Calculations with VASP 6.6.1 at the PBE level supply the ionisation energy, band gap, electron affinity and surface energy of the 10 films with (11-20) faces assembled in the table.

```
crystal          crystal structure    film  ionisation energy (eV)  band gap (eV)  electron affinity (eV)  surface energy (J/m²)
AlGaAsN(11-20)                P3m1   7.1 Å                   4.872          0.862                    4.01                 -0.048
MnCdPI(11-20)                 P3m1   3.9 Å                   4.530          0.450                    4.08                  0.119
ZnCdTeSe(11-20)               P3m1   4.4 Å                   5.785          2.323                    3.46                  0.176
Na3ICl2(11-20)               P-3m1   8.5 Å                   5.648          3.360                    2.29                  0.216
GaInSe3(11-20)                 R3c   3.4 Å                   5.985          0.616                    5.37                  0.302
GaAlAs2(11-20)                P3m1   4.0 Å                   5.600          1.893                    3.71                  0.476
AlH3(11-20)                   R-3c   4.5 Å                   6.410          3.034                    3.38                  0.538
InAlN2(11-20)                  R3m   6.7 Å                   5.243          0.933                    4.31                  1.352
Al2O3(11-20)                   R3m  10.6 Å                   6.687          3.267                    3.42                  1.399
AlN(11-20)                P6_3/mmc   5.0 Å                   5.089          1.959                    3.13                  2.015
```

On the whole, the electron affinity and the band gap move in opposite directions: where the electron affinity is larger, the band gap is usually smaller. A counterexample is provided by Al2O3(11-20), whose electron affinity is larger than that of AlN(11-20) (3.42 eV against 3.13 eV) while its band gap is larger (3.267 eV against 1.959 eV).

At one end of the range of band gaps stands Na3ICl2(11-20) with 3.360 eV, at the other MnCdPI(11-20) with 0.450 eV. For the 3 crystals that contain gallium, the mean band gap comes to 1.124 eV, and for the remaining crystals to 2.189 eV.